Results for point defects in crystals that contain manganese: defect formation energy and maximum shift of a host atom

This table holds defect formation energy and maximum shift of a host atom of 9 point defects in crystals that contain manganese, each computed with PET-OMat-S using UPET.

\begin{tabular}{lrrrr}
\hline
crystal & crystal structure & defect & defect formation energy (eV) & max. shift of a host atom (Å) \\
\hline
LaMn2Ge2 & I4/mmm & La vacancy, cell of 24 atoms & 3.766 & 0.0 \\
MnSe2 & Pa-3 & H interstitial, cell of 25 atoms & 0.790 & 0.1 \\
Mn3Si & Fm-3m & Si-on-Mn antisite (next to 8 Mn), cell of 32 atoms & 1.204 & 0.0 \\
MnSi & P2\_13 & Mn vacancy, cell of 31 atoms & 1.858 & 0.2 \\
MnCo2Ge & Heusler & Ge-on-Co antisite, cell of 32 atoms & 2.323 & 0.1 \\
MnNiP & P-62m & P-on-Mn antisite, cell of 27 atoms & 2.448 & 0.4 \\
MnIrSb & half-Heusler & Ir-on-Mn antisite, cell of 24 atoms & 1.020 & 0.0 \\
CaMg14Mn & Amm2 & Mg vacancy (site 6 of 7), cell of 31 atoms & 0.679 & 0.3 \\
MnNiSb & half-Heusler & Mn-on-Ni antisite, cell of 24 atoms & 1.247 & 0.0 \\
\hline
\end{tabular}

In this set, the maximum shift of a host atom does not follow the defect formation energy in any clear way. The defect formation energy spans 0.679 eV (the Mg vacancy in CaMg14Mn) to 3.766 eV (the La vacancy in LaMn2Ge2). All defects are taken as neutral. Energies refer to exchange of atoms with the pure elements.